What follows are 13 films with (100) faces that contain oxygen with their minimum direct gap, surface energy and ionisation energy. Every value comes from our own PBE calculations in VASP 6.6.1.

| crystal | crystal structure | film | minimum direct gap (eV) | surface energy (J/m²) | ionisation energy (eV) |
|---|---|---|---|---|---|
| Sr4As2O(100) | I4/mmm | 4.9 Å | 0.72 | 0.5 | 2.73 |
| Sr4Bi2O(100) | I4/mmm | 5.1 Å | 0.56 | 0.5 | 3.02 |
| Mg5ZnO6(100) | C2/m | 4.5 Å | 0.52 | 2.2 | 3.91 |
| NbCuO3(100) | C2/m | 10.2 Å | 1.42 | 0.4 | 5.51 |
| ZrSO(100) | P4/nmm | 5.4 Å | 1.67 | 0.8 | 5.71 |
| KLaTi2O6(100) | I-42m | 11.1 Å | 2.38 | 0.7 | 5.94 |
| HfO2(100) | I4_1/amd | 6.0 Å | 4.17 | 1.0 | 6.45 |
| TaSi2BiO8(100) | I-4m2 | 6.9 Å | 2.72 | 0.5 | 6.67 |
| YNbO4(100) | P2_1 | 5.2 Å | 2.90 | 0.8 | 6.78 |
| TaVO5(100) | Pmn2_1 | 7.5 Å | 2.01 | 0.4 | 6.84 |
| HfSnO4(100) | P-42_1m | 4.8 Å | 2.29 | 1.1 | 7.78 |
| AlGaTeO6(100) | P-42_1m | 4.6 Å | 1.80 | 0.9 | 8.03 |
| MgTa2O6(100) | P4_2/mnm | 9.5 Å | 3.25 | 1.0 | 8.05 |

- Of all the entries, HfO2(100) has the largest minimum direct gap, at 4.17 eV, and Mg5ZnO6(100) has the smallest, at 0.52 eV.
- There is a rough trend in the table: a larger minimum direct gap mostly comes with a higher ionisation energy.
- An exception to watch for is HfO2(100). Its minimum direct gap of 4.17 eV is above the 1.80 eV of AlGaTeO6(100), and still its ionisation energy (6.45 eV) is lower than that of AlGaTeO6(100) (8.03 eV).